**Computed minimum direct gap, electron affinity and ionisation energy of films that contain selenium**

Using GPAW with HSE06@PBE, we calculated the minimum direct gap, electron affinity and ionisation energy of 8 films that contain selenium. Here are the numbers. The geometries come from an earlier relaxation with PBEsol.

```
crystal                 crystal structure                     film  minimum direct gap (eV)  electron affinity (eV)  ionisation energy (eV)
RbHgSe(001)                             –   7 Å, Rb at the surface                     1.75                     1.6                    3.18
Pb2SeS(110)                        P4/mmm                    6.0 Å                     1.80                     2.8                    4.63
Ga2Se3(010)                             –  12 Å, Se at the surface                     2.26                     3.8                    5.92
SrSe(110)                       rock salt                   11.0 Å                     2.59                     2.0                    4.63
ZnCd3Se4(11-20)                      P3m1                    6.3 Å                     2.70                     3.7                    6.44
CdSe(11-20)                      wurtzite                    4.3 Å                     2.97                     3.5                    6.45
Na3PSeS3(001)                           –  14 Å, Se at the surface                     3.23                     3.2                    6.44
Rb3Sr3Se2C3O7F3(11-20)                  –   8 Å, Se at the surface                     3.65                     2.0                    5.64
```

- For the electron affinity, the range runs from 1.6 eV for RbHgSe(001) up to 3.8 eV for Ga2Se3(010).
- The ionisation energy and the electron affinity mostly move together here. A crystal with a higher ionisation energy usually also has a larger electron affinity.
- One exception is CdSe(11-20) compared with Ga2Se3(010): CdSe(11-20) has the higher ionisation energy of the two (6.45 eV against 5.92 eV), yet its electron affinity is smaller (3.5 eV against 3.8 eV).